# Band gap and mean nearest-neighbour distance of crystals of space group Fd-3m that contain gallium

Listed here are 6 crystals of space group Fd-3m that contain gallium together with their band gap and mean nearest-neighbour distance. The values were computed with PBEsol in VASP.

```
crystal,band gap (eV),mean nearest-neighbour distance (Å)
GaInAs2,0.0,2.702
LiGa,0.0,2.664
CsGaO2,3.0,2.235
RbGaO2,2.6,2.221
ScGaN2,1.3,2.163
Ga3O4,0.0,2.025
```

The mean nearest-neighbour distance ranges from 2.025 Å for Ga3O4 to 2.702 Å for GaInAs2. Within this set, the band gap gives no clear indication of the mean nearest-neighbour distance.